**Calculated net spin moments per atom of crystals that contain palladium**

Below are 8 crystals that contain palladium with their net spin moments per atom. The values come from calculations with revPBE, run in GPAW. The crystal structures used here were relaxed beforehand with PBE. The mean atomic mass was not calculated with the other values. It is taken from the formula.

```
crystal    structure  net moment per atom (μB)  mean atomic mass (u)
Fe3Pd     Cu3Au type                     2.120                    68
MnCo2Pd         P4mm                     1.844                    70
Fe2CoPd        P-6m2                     1.824                    69
FeCo2Pd         P4mm                     1.642                    70
MnCoPd2         Pmmm                     1.591                    82
CoNiPdRu        Pmmm                     1.071                    81
CuPd2Rh3       P-62m                     0.288                    98
Cu2PdRh3       P-62m                     0.225                    90
```

At 2.120 μB, the net spin moment per atom of Fe3Pd is the largest here. The net spin moment per atom of Cu2PdRh3, 0.225 μB, is the smallest. Where the mean atomic mass is higher, the net spin moment per atom is mostly smaller. Not every pair fits. For MnCo2Pd the mean atomic mass is 70 u, for Fe2CoPd it is 69 u, so MnCo2Pd has the higher mean atomic mass. Its net spin moment per atom, 1.844 μB, is still larger than that of Fe2CoPd, 1.824 μB. The 3 crystals that contain iron have a mean net spin moment per atom of 1.862 μB. The rest average 1.004 μB.